## Distance to the site's neighbours and change in volume per atom of point defects in crystals that contain indium

The values in this table are distance to the site's neighbours and change in volume per atom for 9 point defects in crystals that contain indium, calculated in GPAW at the PBEsol level.

| crystal | crystal structure | defect | mean distance to neighbours (Å) | change in volume (%) |
|---|---|---|---|---|
| Al3InAs4 | I4/mmm | Cd-doped, cell of 32 atoms | 2.759 | 0.924 |
| InAs | zinc blende | 12.5% Pb | 2.751 | 2.878 |
| AlIn5N6 | P-4m2 | 16.7% C | 2.129 | 2.003 |
| In2CS | R3m | 14.3% As | 2.617 | 4.296 |
| AlIn2SbAs2 | Imm2 | Pb-doped, cell of 30 atoms | 2.763 | 1.605 |
| InCuO2 | P6_3/mmc | 25% Sn, −3.6% biaxial strain in the (0001) plane | 2.199 | 1.132 |
| CuInS2 | I-42d | 25% Si | 2.213 | -2.553 |
| In2CdSe4 | Aem2 | 25% Sn | 2.691 | 1.685 |
| AlInP2 | P3m1 | 25% Pb | 2.651 | 2.187 |

I could not see any consistent connection between the distances to the site's neighbours and the changes in volume per atom in this set. At the top end of the change in volume per atom column sits In2CS with 14.3% As with 4.296 %. At the bottom end sits CuInS2 with 25% Si with -2.553 %. The distance to the site's neighbours is almost identical for InCuO2 with 25% Sn (2.199 Å) and CuInS2 with 25% Si (2.213 Å), while the change in volume per atom is quite different: 1.132 % against -2.553 %.